## Minimum direct gap, volume per atom and lattice parameter c of crystals with the wurtzite structure

For 10 crystals with the wurtzite structure I calculated the minimum direct gap, volume per atom and lattice parameter c with optB86b-vdW, using VASP 6.6.1, and collected the results below.

<table>
<tr><th>crystal</th><th>minimum direct gap (eV)</th><th>volume per atom (Å³)</th><th>c (Å)</th></tr>
<tr><td>LiCl</td><td>5.984</td><td>20.4</td><td>6.2175</td></tr>
<tr><td>BeS</td><td>5.165</td><td>14.4</td><td>5.6623</td></tr>
<tr><td>SiC</td><td>3.985</td><td>10.5</td><td>5.0696</td></tr>
<tr><td>ZnS</td><td>2.099</td><td>19.8</td><td>6.2715</td></tr>
<tr><td>AlAs</td><td>1.753</td><td>23.3</td><td>6.6279</td></tr>
<tr><td>CdS</td><td>1.057</td><td>25.4</td><td>6.7869</td></tr>
<tr><td>SnC</td><td>0.833</td><td>16.2</td><td>5.8590</td></tr>
<tr><td>CdSe</td><td>0.480</td><td>29.0</td><td>7.1049</td></tr>
<tr><td>SiGe</td><td>0.392</td><td>21.9</td><td>6.5183</td></tr>
<tr><td>GaAs</td><td>0.227</td><td>23.2</td><td>6.6362</td></tr>
</table>

Lattice parameter c and volume per atom tend to move together here. The crystals with a larger lattice parameter c mostly show a larger volume per atom. ZnS and LiCl go against this. ZnS has the larger lattice parameter c of the two (6.2715 Å against 6.2175 Å), yet its volume per atom is smaller: 19.8 Å³ against 20.4 Å³. The largest volume per atom belongs to CdSe (29.0 Å³), the smallest to SiC (10.5 Å³).